**Crystals of four elements compared by density and mean nearest-neighbour distance**

The table lists the density and mean nearest-neighbour distance of 14 crystals of four elements, calculated with r2SCAN+rVV10 in the unnamed plane-wave code. The mean atomic masses were not computed but derived from the formulas.

```
crystal,structure,mean atomic mass (u),density (g/cm³),mean nearest-neighbour distance (Å)
BiSb3Te2Se4,Cm,114.5,6.4,2.8888
AlInBiAs,R3m,106.4,5.9,2.5703
YGa3GeTe7,P3m1,105.3,6.1,2.8304
Ge2BiSbSe5,R3m,96.8,6.2,2.7444
Si4Ge4Sn3C3,R3m,56.8,5.2,2.2082
Al3NiCuRu,Cmcm,50.7,6.6,2.4625
MgZnCd2O4,Amm2,47.3,5.5,2.0090
ZrTiSn2O6,R3m,47.3,5.8,1.9970
LiMoBiO6,Imma,45.3,4.8,1.9976
ScNb2VB4,Cm,40.6,6.1,2.0873
Sc2TaVO8,I-4,37.5,5.9,1.8660
Ca2ZrGeO6,Amm2,34.0,4.5,1.9613
ScAlGa2O6,P1,30.7,4.8,1.8482
AlB5As2N4,P3m1,23.9,3.6,1.7596
```

At 6.6 g/cm³, the density of Al3NiCuRu is the highest in the table. At 3.6 g/cm³, that of AlB5As2N4 is the lowest. For most crystals, the larger the mean nearest-neighbour distance, the higher the density.

Compare Si4Ge4Sn3C3 and Sc2TaVO8. With 2.2082 Å, the mean nearest-neighbour distance of Si4Ge4Sn3C3 is larger than the 1.8660 Å of Sc2TaVO8, yet its density, 5.2 g/cm³, is lower than 5.9 g/cm³. ZrTiSn2O6 and Ca2ZrGeO6 nearly match in mean nearest-neighbour distance (1.9970 Å and 1.9613 Å), whereas their densities stand clearly apart at 5.8 g/cm³ and 4.5 g/cm³.